### Results for films that contain tellurium: band gap, electron affinity and ionisation energy

We calculate band gap, electron affinity and ionisation energy for 10 films that contain tellurium with PBEsol, running VASP 6.6.1, and list the results below.

```
crystal            crystal structure    film  band gap (eV)  electron affinity (eV)  ionisation energy (eV)
HgTe(110)                zinc blende  11.6 Å          0.376                   4.453                   4.829
GeTe(001)                  rock salt   8.5 Å          0.356                   4.091                   4.447
ZnHg2Te2Se(100)                 Imm2   6.6 Å          0.769                   4.261                   5.030
Mg4TeS3(11-20)                  P3m1   4.2 Å          2.585                   3.242                   5.828
SnTe(001)                  rock salt  15.7 Å          0.222                   3.901                   4.122
Ge4Te2SeS(010)                    Cm   4.0 Å          0.557                   4.030                   4.587
SnPb4Te3S2(11-20)               R-3m   4.4 Å          1.217                   3.535                   4.752
Pb5Te3Se2(010)                  C2/m   9.5 Å          0.741                   3.790                   4.531
Pb5TeSe2S2(100)                 I4mm   8.6 Å          0.752                   3.762                   4.514
MgCd4Te3Se2(100)               I-4m2   9.0 Å          1.393                   3.980                   5.372
```

For the ionisation energy, Mg4TeS3(11-20) leads the table with 5.828 eV, and SnTe(001) comes last with 4.122 eV. The band gap and the ionisation energy tend to rise together here: a larger band gap usually comes with a higher ionisation energy. Compare Pb5TeSe2S2(100) with HgTe(110): the band gap of Pb5TeSe2S2(100) is larger (0.752 eV against 0.376 eV), and still its ionisation energy is lower, at 4.514 eV against 4.829 eV.